# Density of states near the Fermi level and change in volume per atom of point defects in crystals that contain nitrogen

For 8 point defects in crystals that contain nitrogen, the density of states near the Fermi level and change in volume per atom were calculated with r2SCAN. The calculations were run in the unnamed plane-wave code, and the results are collected in the table.

```
crystal	crystal structure	defect	DOS within 0.4 eV of the Fermi level (states/eV per atom)	change in volume (%)
Zr2Hf2CN3	R3m	O-doped, cell of 32 atoms	0.258	0.090
Hf2TiNb3N6	P3m1	Se-doped, cell of 48 atoms	0.309	2.979
MoN	P6_3mc	Hf-doped, cell of 48 atoms	0.382	0.703
Zr8CN7	C2/m	O-doped, cell of 32 atoms	0.295	0.069
Ta5NbN3	Cm	O-doped, cell of 27 atoms	0.378	0.179
HfTi4N4	I4/m	Bi-doped, cell of 36 atoms	0.453	3.548
Ti2AlN	P6_3/mmc	Se-doped, cell of 32 atoms	0.448	4.502
HfTi7N4	Amm2	C-doped, cell of 24 atoms	0.471	0.756
```

Among the listed crystals, the change in volume per atom is largest for Se-doped Ti2AlN, at 4.502 %, and smallest for O-doped Zr8CN7, at 0.069 %. A tendency can be seen for the change in volume per atom to be larger in crystals whose density of states near the Fermi level is higher. Hf-doped MoN and Se-doped Hf2TiNb3N6 go against this. Although the density of states near the Fermi level of Hf-doped MoN (0.382 states/eV per atom) is higher than that of Se-doped Hf2TiNb3N6 (0.309 states/eV per atom), a smaller change in volume per atom is obtained for Hf-doped MoN: 0.703 % against 2.979 %. The 4 crystals that contain titanium have a mean change in volume per atom of 2.946 %, the others one of 0.260 %.